**Table of mean nearest-neighbour distance and density for crystals that contain tellurium**

Here 9 crystals that contain tellurium are listed with mean nearest-neighbour distance and density. These values were calculated in UPET with PET-OMat-S. The mean atomic mass is taken from the formula, not from the calculations.

```
crystal       structure  mean nearest-neighbour distance (Å)  mean atomic mass (u)  density (g/cm³)
RbBiTe2        P6_3/mmc                                 3.32                137.41              5.7
YTe             WC type                                 3.12                108.25              6.1
Ge3Sn2Te5          C2/m                                 3.02                109.33              6.2
GeSnTe2              Pm                                 2.90                111.63              5.9
CdAg2PbTeS3          Cm                                 2.59                 94.89              5.6
Co2Pd2Te2SeS       P3m1                                 2.54                 87.12              8.1
Sn2Te6C            C222                                 2.49                112.78              4.1
SrLi4TeC            R3m                                 2.43                 36.43              3.3
TeO2             rutile                                 2.19                 53.20              6.0
```

The mean atomic mass and the mean nearest-neighbour distance tend to rise together in this table. Compare Sn2Te6C with YTe. The mean atomic mass of Sn2Te6C is higher: 112.78 u against 108.25 u. The mean nearest-neighbour distance of Sn2Te6C is smaller: 2.49 Å against 3.12 Å.